Calculated distance to the site's neighbours and change in volume per atom for point defects in crystals that contain tantalum

Below are distance to the site's neighbours and change in volume per atom of 7 point defects in crystals that contain tantalum. All values were calculated in UPET with PET-OMat-S.

| crystal | crystal structure | defect | mean distance to neighbours (Å) | change in volume (%) |
|---|---|---|---|---|
| Ta3Al2Mo3C4 | P3m1 | 16.7% Si | 2.9258 | -0.741 |
| TaSi2 | P6_222 | 5.56% Ga | 2.8784 | 0.684 |
| TaAlCo2 | P4/mmm | 25% Cu | 2.7130 | 2.040 |
| Ta3Nb2N5 | Amm2 | 20% S | 2.4897 | 8.608 |
| TaMoN2 | P-6 | Nb-doped, cell of 36 atoms | 2.1844 | 0.456 |
| MgTaNbO6 | P-42_1m | Mo-doped, cell of 36 atoms | 1.9934 | -0.576 |
| LiTaO3 | R3c | 7.14% Te | 1.9651 | -0.687 |

The distance to the site's neighbours is largest for Ta3Al2Mo3C4 with 16.7% Si (2.9258 Å) and smallest for LiTaO3 with 7.14% Te (1.9651 Å). These entries show no clear dependence of the change in volume per atom on the distance to the site's neighbours.